Listed below are the change in volume per atom and maximum atomic spin moment of 15 point defects in crystals that contain vanadium, each computed at the r2SCAN level with VASP 6.6.1.

| crystal | crystal structure | defect | change in volume (%) | max. spin moment of an atom (μB) |
|---|---|---|---|---|
| VMnCuO4 | Cmcm | Hf-doped, cell of 28 atoms | 1.474 | 4.4 |
| KVH3 | cubic perovskite | Cr-doped, cell of 40 atoms | 0.052 | 3.8 |
| VCrO4 | Cmcm | 25% Mo | 2.062 | 3.0 |
| VO2 | rutile | 25% Cr | -0.229 | 2.7 |
| TiVO3 | R3c | 25% Pb | 5.875 | 2.4 |
| Mg2VBr6 | P-31m | 16.7% Se | -1.874 | 2.3 |
| Li2HfVO4 | P4/mmm | 25% Ag | 5.632 | 2.2 |
| NbVO4 | P-42_1m | 6.25% H | 0.605 | 2.0 |
| LiV2O5 | Pnma | W-doped, cell of 32 atoms | 0.934 | 1.6 |
| HfVO4 | Pmn2_1 | Sb-doped, cell of 24 atoms | 2.415 | 1.4 |
| LiVPO5 | Pnma | Mg-doped, cell of 32 atoms | 0.410 | 1.3 |
| VPbO3 | P4mm | 8.33% N | -1.603 | 1.0 |
| BiVO4 | I4_1/a | Zr-doped, cell of 24 atoms | 1.574 | 0.9 |
| Ta2NbVO10 | Pm | 5% N | 0.506 | 0.5 |
| TaVO5 | P4/nmm | Ge-doped, cell of 28 atoms | -0.204 | 0.1 |

Of the crystals in the table, TiVO3 with 25% Pb had the largest change in volume per atom (5.875 %) and Mg2VBr6 with 16.7% Se the smallest change in volume per atom (-1.874 %). Within this table, the change in volume per atom could not be predicted from the maximum atomic spin moment.